For 10 point defects in crystals that contain arsenic we compute the maximum shift of a host atom, outward shift of the neighbours and defect formation energy with MACE-MPA-0, using MACE 0.3.16, and collect the results in the table below.

```
crystal     crystal structure                                                                  defect  max. shift of a host atom (Å)  mean outward shift of neighbours (Å)  defect formation energy (eV)
In4As3P                  P3m1                                      As-on-P antisite, cell of 32 atoms                            0.1                                   0.1                        −0.102
TiWAs2                   Imm2      W vacancy, +1% biaxial strain in the (010) plane, cell of 35 atoms                            0.1                                  −0.1                         0.309
Ga4SbAs3                P-43m                                            Ga vacancy, cell of 31 atoms                            0.6                                  −0.3                         1.555
Al2GaAs3                 P3m1                                     As-on-Ga antisite, cell of 24 atoms                            0.1                                   0.1                         1.569
Ga2AsP                    R3m                     Ga vacancy (next to 1 As and 3 P), cell of 31 atoms                            0.4                                  −0.2                         2.790
Be2Si2As3P                 Pm                       Be-on-As antisite (site 1 of 3), cell of 32 atoms                            0.2                                   0.0                         3.015
Al4AsP3                   R3m                        Al-on-P antisite (site 1 of 3), cell of 32 atoms                            0.2                                   0.1                         3.052
Al2SbAs                  P3m1                              As vacancy (site 3 of 3), cell of 47 atoms                            1.5                                  −0.5                         3.149
Al3Ga4As7                 R3m                              Al vacancy (site 1 of 3), cell of 41 atoms                            0.3                                  −0.2                         3.303
CaHfAs2                  R-3m  Hf vacancy, −0.5% biaxial strain in the (0001) plane, cell of 27 atoms                            0.1                                  −0.1                         5.019
```

Averaged over the 4 crystals that contain phosphorus, the outward shift of the neighbours is 0.0 Å. For the rest of the table it is −0.2 Å. As a rule, though not without exception, the crystals with the larger outward shift of the neighbours show the smaller maximum shift of a host atom. The Al-on-P antisite in Al4AsP3 and the W vacancy in TiWAs2 depart from the trend. With an outward shift of the neighbours of 0.1 Å, the Al-on-P antisite in Al4AsP3 exceeds the W vacancy in TiWAs2 (−0.1 Å), yet the maximum shift of a host atom of the Al-on-P antisite in Al4AsP3, 0.2 Å, is larger than that of the W vacancy in TiWAs2, 0.1 Å. The defect energies refer to neutral defects, with atoms exchanged against the pure elements.